**Table of minimum direct gap and energy above the bulk for sheets that contain selenium**

For 9 sheets that contain selenium we calculated the minimum direct gap and energy above the bulk with PBE+D3(BJ) in VASP 6.6.1, and the results are gathered in the table below.

<table>
<tr><th>crystal</th><th>form</th><th>minimum direct gap (eV)</th><th>energy above the bulk (J/m²)</th></tr>
<tr><td>Pt4SeS7</td><td>3 layers</td><td>0.76</td><td>0.6</td></tr>
<tr><td>Bi3Sb3Te5Se4</td><td>2 layers</td><td>0.46</td><td>0.4</td></tr>
<tr><td>ZnCd3Se4</td><td>2 layers</td><td>1.43</td><td>0.5</td></tr>
<tr><td>Ga5In3Se8</td><td>2 layers</td><td>1.29</td><td>0.3</td></tr>
<tr><td>GaTlSeS</td><td>single layer</td><td>0.41</td><td>0.3</td></tr>
<tr><td>ScSb3Te4Se2</td><td>2 layers</td><td>0.41</td><td>0.5</td></tr>
<tr><td>NbSeSBr2</td><td>single layer</td><td>1.49</td><td>0.3</td></tr>
<tr><td>Sc2Sb2Te5Se</td><td>single layer</td><td>0.30</td><td>0.4</td></tr>
<tr><td>Mo5Te3Se7</td><td>2 layers</td><td>0.98</td><td>0.6</td></tr>
</table>

The minimum direct gap ranges from 0.30 eV for Sc2Sb2Te5Se up to 1.49 eV for NbSeSBr2. No clear trend links the energy above the bulk to the minimum direct gap in the data shown here. Averaged over the 3 crystals that contain antimony, the minimum direct gap is 0.39 eV, compared with 1.06 eV for the rest.